The following table holds the change in volume per atom, distance to the site's neighbours and maximum gap near the Fermi level of 12 gallium-doped crystals. All values come from calculations with LDA in CP2K.

<table>
<tr><th>crystal</th><th>crystal structure</th><th>defect</th><th>change in volume (%)</th><th>mean distance to neighbours (Å)</th><th>max. gap near the Fermi level (eV)</th></tr>
<tr><td>SiGeO4</td><td>Cmmm</td><td>Ga-doped, cell of 24 atoms</td><td>3.590</td><td>1.924</td><td>3.16</td></tr>
<tr><td>Zn2TeSe</td><td>P-4m2</td><td>Ga-doped, cell of 32 atoms</td><td>1.110</td><td>2.617</td><td>0.63</td></tr>
<tr><td>SiC</td><td>P3m1</td><td>Ga-doped, cell of 40 atoms</td><td>0.957</td><td>1.979</td><td>1.47</td></tr>
<tr><td>Al5InN6</td><td>Cm</td><td>Ga-doped, cell of 24 atoms</td><td>0.774</td><td>1.967</td><td>2.60</td></tr>
<tr><td>SiGe</td><td>I-4m2</td><td>Ga-doped, cell of 30 atoms</td><td>0.482</td><td>2.389</td><td>0.38</td></tr>
<tr><td>Si3Ge7</td><td>R3m</td><td>Ga-doped, cell of 30 atoms</td><td>0.404</td><td>2.403</td><td>0.42</td></tr>
<tr><td>SiGe3</td><td>R3m</td><td>Ga-doped, cell of 28 atoms</td><td>0.198</td><td>2.383</td><td>0.34</td></tr>
<tr><td>SiGe6</td><td>Cm</td><td>Ga-doped, cell of 28 atoms</td><td>0.123</td><td>2.402</td><td>0.23</td></tr>
<tr><td>AlAgTe2</td><td>I-42d</td><td>Ga-doped, cell of 32 atoms</td><td>0.017</td><td>2.622</td><td>0.99</td></tr>
<tr><td>AlF3</td><td>R-3c</td><td>Ga-doped, cell of 32 atoms</td><td>-0.388</td><td>1.871</td><td>7.19</td></tr>
<tr><td>MgHgS2</td><td>R3m</td><td>Ga-doped, +1.5% biaxial strain in the (0001) plane, cell of 28 atoms</td><td>-0.713</td><td>2.308</td><td>0.55</td></tr>
<tr><td>GeSnO4</td><td>P-42_1m</td><td>Ga-doped, cell of 24 atoms</td><td>-1.732</td><td>1.973</td><td>1.62</td></tr>
</table>

- The maximum gap near the Fermi level is largest for Ga-doped AlF3, at 7.19 eV, and smallest for Ga-doped SiGe6, at 0.23 eV.
- Sorting by maximum gap near the Fermi level, we find that the distance to the site's neighbours mostly falls as the maximum gap near the Fermi level rises.
- A case that does not fit is the comparison of Ga-doped AlAgTe2 (maximum gap near the Fermi level 0.99 eV, distance to the site's neighbours 2.622 Å) with Ga-doped SiGe3 (maximum gap near the Fermi level 0.34 eV, distance to the site's neighbours 2.383 Å), where the larger maximum gap near the Fermi level is accompanied by a larger distance to the site's neighbours.
- For the 3 crystals that contain aluminium, the mean maximum gap near the Fermi level is 3.59 eV, compared with 0.98 eV for the rest.